# Table of computed lattice parameter a and degree of spin polarisation near the Fermi level for crystals of the Cu3Au type

The table below lists the lattice parameter a and degree of spin polarisation near the Fermi level of 8 crystals of the Cu3Au type. All values were calculated with PBEsol in the unnamed code.

```
crystal	a (Å)	degree of spin polarisation (%)
NiPd3	3.792	52
FeIr3	3.746	2
GdIr3	4.016	14
EuSn3	4.683	27
Co3W	3.550	6
MnZn3	3.728	12
CoCu3	3.543	68
MnPd3	3.854	2
```

Within this table, the degree of spin polarisation near the Fermi level and the lattice parameter a show no clear relation to each other. The values of the lattice parameter a span the interval between 3.543 Å, found for CoCu3, and 4.683 Å, found for EuSn3.